Surface energy and work function across a set of films with (110) faces

This section looks at 8 films with (110) faces. For each of them, the surface energy and work function were calculated with r2SCAN, using the unnamed code.

| crystal | crystal structure | film | surface energy (J/m²) | work function (eV) |
|---|---|---|---|---|
| RuO2(110) | rutile | 9.5 Å | 1.45 | 5.4 |
| PtSi(110) | Pnma | 6.1 Å | 1.55 | 4.9 |
| TiAlCoRu(110) | F-43m | 4.2 Å | 2.59 | 4.6 |
| Al5Co2NiIr2(110) | P2/m | 5.3 Å | 2.73 | 4.5 |
| TiSi(110) | Pnma | 7.9 Å | 1.91 | 4.0 |
| BaB6(110) | Pm-3m | 9.0 Å | 2.76 | 4.5 |
| Nb8Sn(110) | I4/mmm | 13.9 Å | 2.61 | 4.5 |
| Ta2CN(110) | Cmc2_1 | 8.2 Å | 2.91 | 2.9 |

Among these crystals, the work function is largest for RuO2(110) (5.4 eV) and smallest for Ta2CN(110) (2.9 eV). The work function and the surface energy tend to move in opposite directions, so a larger work function usually comes with a lower surface energy. Al5Co2NiIr2(110) departs from this tendency: its work function is larger than that of TiSi(110) (4.5 eV against 4.0 eV), yet its surface energy is higher (2.73 J/m² against 1.91 J/m²).